**Computed band gaps for crystals of space group P3m1**

The table below lists the band gaps of 10 crystals of space group P3m1, calculated with B3LYP in the unnamed code. The structures used here come from an earlier relaxation with PBEsol, a different method. The mean atomic mass column needs no calculation of the crystal. The formula fixes it.

| crystal | band gap (eV) | mean atomic mass (u) |
|---|---|---|
| MgZnO2 | 3.751 | 30 |
| GaAlN2 | 4.514 | 31 |
| YScAlN3 | 1.798 | 34 |
| YScGaN3 | 2.300 | 41 |
| ZnGeO2 | 1.654 | 43 |
| MgZn3S4 | 3.889 | 44 |
| ZnSnO2 | 1.029 | 54 |
| Zn3CdS4 | 3.097 | 55 |
| ZnHgO2 | 0.000 | 74 |
| GaInSbAs | 0.631 | 95 |

Where the mean atomic mass is higher, the band gap is usually smaller. YScAlN3 and MgZn3S4 break the rule: MgZn3S4 has a higher mean atomic mass (44 u against 34 u) and still a larger band gap (3.889 eV against 1.798 eV).